Crystals that contain thorium compared by Young's modulus and minimum optical phonon frequency

We calculated the Young's modulus and minimum optical phonon frequency of 12 crystals that contain thorium with SevenNet-l3i5, using SevenNet, and collect the values below.

| crystal | Young's modulus (GPa) | min. optical phonon at Γ (cm⁻¹) |
|---|---|---|
| ThMn2Ge2 (I4/mmm) | 109.51 | 95.16 |
| ThZnSe3 (Cmcm) | 58.16 | −76.77 |
| ThPdSn (half-Heusler) | 71.41 | 92.62 |
| ThPtSn (half-Heusler) | 68.45 | 96.09 |
| Th2Al (I4/mcm) | 59.56 | 46.30 |
| Th5Sb3 (P6_3/mcm) | 58.43 | 39.77 |
| ThFeSe3 (Cmcm) | 92.52 | 43.93 |
| Th5Sn3 (P6_3/mcm) | 49.12 | 39.03 |
| Th3Pb2 (P4/mbm) | 57.94 | 32.10 |
| ThNiSn (half-Heusler) | 94.55 | 119.54 |
| ThNi2P2 (P4/nmm) | 154.72 | 67.41 |
| ThBiSe (P4/nmm) | 48.16 | 37.36 |

No crystal in the table exceeds the minimum optical phonon frequency of ThNiSn, and none falls below that of ThZnSe3. Crystals with a higher minimum optical phonon frequency mostly have a higher Young's modulus as well. An exception appears between ThPtSn (minimum optical phonon frequency 96.09 cm⁻¹, Young's modulus 68.45 GPa) and ThNi2P2 (minimum optical phonon frequency 67.41 cm⁻¹, Young's modulus 154.72 GPa). The minimum optical phonon frequency is higher for ThPtSn, but its Young's modulus is lower. Another exception appears for Th5Sn3 and ThZnSe3. The minimum optical phonon frequency of Th5Sn3 is higher (39.03 cm⁻¹ against −76.77 cm⁻¹), while its Young's modulus of 49.12 GPa is lower than the 58.16 GPa of ThZnSe3. Imaginary phonon frequencies appear in the table with a minus sign. A structure that has one is not stable in the form computed here.